# Calculated minimum optical phonon frequency, elastic constant C33 and bulk modulus of crystals that contain tantalum

We calculated the minimum optical phonon frequency, elastic constant C33 and bulk modulus of 16 crystals that contain tantalum at the MACE-MPA-0 level with MACE. The values are listed in the table below.

| crystal | structure | min. optical phonon at Γ (cm⁻¹) | C33 (GPa) | bulk modulus (GPa) |
|---|---|---|---|---|
| TaWMoN3 | R3 | 93 | 810 | 428 |
| Ta3Nb5N8 | P3m1 | 48 | 791 | 405 |
| HfTaC2 | P4/mmm | 140 | 679 | 329 |
| TaNbMoC3 | I4mm | 108 | 618 | 348 |
| TaNb3N4 | P-6m2 | 104 | 561 | 347 |
| HfTaNbN3 | I4mm | 82 | 507 | 332 |
| HfTa2N3 | P-6 | 62 | 467 | 260 |
| TiTaIr2 | P4/mmm | 66 | 423 | 267 |
| TaNbCo8Mo2 | P3m1 | 77 | 333 | 220 |
| Ta3Ru5W2 | P4/mmm | 32 | 300 | 238 |
| ZrTaNbRu3 | P4mm | 56 | 296 | 195 |
| Ti3Ta2CuRu4 | P4mm | 48 | 224 | 192 |
| TaGaN2 | P3m1 | 104 | 224 | 171 |
| CaTaB4C4 | P4/m | 35 | 214 | 206 |
| Mg2TaPt3 | P4/mmm | 58 | 209 | 150 |
| Li2TaOsO6 | R3 | 145 | 200 | 122 |

The data do not reveal any clear connection between the minimum optical phonon frequency and the elastic constant C33. Li2TaOsO6 shows the highest minimum optical phonon frequency of all entries, 145 cm⁻¹. At the other end of the range lies Ta3Ru5W2, with 32 cm⁻¹. Of the crystals listed, 3 contain ruthenium. Their minimum optical phonon frequency averages 45 cm⁻¹, whereas the remaining crystals average 86 cm⁻¹.

Whether each of these crystals can actually be prepared is not addressed by the calculations, and several exist only as theoretical structures.